The following table collects calculated values of the density of states near the Fermi level and volume per atom for 10 crystals that contain boron. Each value was obtained with rev-vdW-DF2, as implemented in CP2K 2026.2.

| crystal | DOS within 0.2 eV of the Fermi level (states/eV per atom) | volume per atom (Å³) |
|---|---|---|
| MoB2 (P6/mmm) | 0.502 | 8.83 |
| Al2B2SbN3 (P-6m2) | 0.482 | 14.32 |
| HgSnB2C (Pmn2_1) | 0.300 | 16.16 |
| AlBTeC (P3m1) | 0.282 | 15.51 |
| AlBSeC (P3m1) | 0.251 | 12.57 |
| AlMoB (Cmcm) | 0.233 | 11.66 |
| MgB2 (P6/mmm) | 0.229 | 9.70 |
| Al2B2PN3 (Pmm2) | 0.177 | 9.64 |
| Ga2B2Sb3As (Pm) | 0.135 | 22.89 |
| HgSiB2C (Pmn2_1) | 0.130 | 13.78 |

The density of states near the Fermi level and the volume per atom appear to vary independently of each other within this set. The density of states near the Fermi level ranges from 0.130 states/eV per atom for HgSiB2C to 0.502 states/eV per atom for MoB2.